Calculated elastic constant C11, elastic constant C12 and elastic constant C33 of crystals of space group I4/mmm

The table gives calculated values for 10 crystals of space group I4/mmm. It shows the elastic constant C11, elastic constant C12 and elastic constant C33. We used MACE-MPA-0 in MACE for all of them.

| crystal | C11 (GPa) | C12 (GPa) | C33 (GPa) |
|---|---|---|---|
| TaPt2 | 317.54 | 290.67 | 466.00 |
| Al2TeO2 | 148.15 | 121.31 | 72.19 |
| Mn3Cd2O5 | 238.35 | 107.02 | 196.73 |
| Ca2ZnCl2O2 | 135.36 | 83.51 | 58.13 |
| AuSn3 | 45.00 | 82.79 | 63.67 |
| Y2CoO4 | 247.86 | 79.82 | 285.81 |
| Sc3In2N5 | 348.88 | 65.66 | 261.67 |
| Sn5Te4Se | 64.35 | 41.13 | 96.83 |
| NaAgS | 33.25 | 28.39 | 49.00 |
| Ca8Sb4H2O | 87.42 | 28.32 | 95.44 |

The highest elastic constant C11 belongs to Sc3In2N5, with 348.88 GPa. The lowest elastic constant C11 belongs to NaAgS, with 33.25 GPa. There is a trend in the table. Crystals with a higher elastic constant C11 tend to have a higher elastic constant C33. The trend does not hold for Al2TeO2 and Sn5Te4Se. Al2TeO2 has an elastic constant C11 of 148.15 GPa and Sn5Te4Se one of 64.35 GPa. Still, the elastic constant C33 of Al2TeO2 is lower: 72.19 GPa against 96.83 GPa.